Crystals of space group P-6 compared by volume per atom, density and formation energy

Given: the volume per atom, density and formation energy of 12 crystals of space group P-6, as calculated with r2SCAN in the unnamed plane-wave code.

```json
[
  {"crystal": "Ba2CuTe3", "volume per atom (Å³)": 48.59, "density (g/cm³)": 4.106, "formation energy (eV/atom)": -0.987},
  {"crystal": "Th3FePt2Pb3", "volume per atom (Å³)": 23.65, "density (g/cm³)": 13.762, "formation energy (eV/atom)": -0.539},
  {"crystal": "Ca3Ag3As2P", "volume per atom (Å³)": 20.88, "density (g/cm³)": 5.521, "formation energy (eV/atom)": -0.896},
  {"crystal": "Zr3V2Ru3Si", "volume per atom (Å³)": 16.44, "density (g/cm³)": 7.932, "formation energy (eV/atom)": -0.431},
  {"crystal": "Pt6SiGe2", "volume per atom (Å³)": 15.20, "density (g/cm³)": 16.310, "formation energy (eV/atom)": -0.451},
  {"crystal": "TaReMoP3", "volume per atom (Å³)": 14.66, "density (g/cm³)": 10.497, "formation energy (eV/atom)": -0.658},
  {"crystal": "Ti3Ni3SiGe2", "volume per atom (Å³)": 13.47, "density (g/cm³)": 6.754, "formation energy (eV/atom)": -0.724},
  {"crystal": "ZrTaVN3", "volume per atom (Å³)": 11.05, "density (g/cm³)": 9.148, "formation energy (eV/atom)": -1.282},
  {"crystal": "HfTaVN3", "volume per atom (Å³)": 10.98, "density (g/cm³)": 11.407, "formation energy (eV/atom)": -1.271},
  {"crystal": "TaVN2", "volume per atom (Å³)": 10.45, "density (g/cm³)": 10.321, "formation energy (eV/atom)": -1.276},
  {"crystal": "TiTaVN3", "volume per atom (Å³)": 10.39, "density (g/cm³)": 8.573, "formation energy (eV/atom)": -1.336},
  {"crystal": "NbVN2", "volume per atom (Å³)": 9.73, "density (g/cm³)": 7.335, "formation energy (eV/atom)": -1.282}
]
```

The volume per atom ranges from 9.73 Å³ for NbVN2 to 48.59 Å³ for Ba2CuTe3. Where the volume per atom is larger, the formation energy tends to be higher as well. The tendency does not hold for Ba2CuTe3 against Pt6SiGe2. With a volume per atom of 48.59 Å³ against 15.20 Å³, Ba2CuTe3 still has a formation energy of -0.987 eV/atom, which is lower than the -0.451 eV/atom of Pt6SiGe2. Across TiTaVN3 10.39 Å³, ZrTaVN3 11.05 Å³, HfTaVN3 10.98 Å³, where one element moves down its group, the volume per atom shows no steady trend. Those that contain nitrogen, 5 in all, average 10.52 Å³ in volume per atom. The remaining crystals average 21.84 Å³.